A comparison of formation energy and band gap on the k-point mesh across crystals that contain cobalt

This table collects calculated formation energy and band gap on the k-point mesh for 6 crystals that contain cobalt. The calculations were carried out in VASP 6.6.1 with PBE+U. Gaps under 0.1 eV are given as zero.

| crystal | structure | formation energy (eV/atom) | gap on the k-point mesh (eV) |
|---|---|---|---|
| Cs2KCo3F9 | P6_3/mmc | -2.63 | 3.03 |
| Tl2CoGe2O6 | C222_1 | -1.68 | 2.40 |
| CsRb2Co2F9 | P6_3/mmc | -2.62 | 1.77 |
| Na4CoAgO4 | Pmn2_1 | -1.34 | 1.46 |
| CoPt3O4 | Cc | -0.72 | 0.00 |
| BaCo3Ir4O12 | Im-3 | -1.36 | 0.00 |

Looking at the formation energy, the two ends of the range are CoPt3O4 at -0.72 eV/atom and Cs2KCo3F9 at -2.63 eV/atom. The data suggest that the band gap on the k-point mesh tends to decrease as the formation energy increases, even if not every crystal follows this. Tl2CoGe2O6 goes against this. Its formation energy is higher than that of CsRb2Co2F9 (-1.68 eV/atom against -2.62 eV/atom), yet its band gap on the k-point mesh is larger (2.40 eV against 1.77 eV). Cs2KCo3F9 (formation energy -2.63 eV/atom) and CsRb2Co2F9 (formation energy -2.62 eV/atom) are nearly identical in formation energy but not in band gap on the k-point mesh, which is 3.03 eV and 1.77 eV respectively.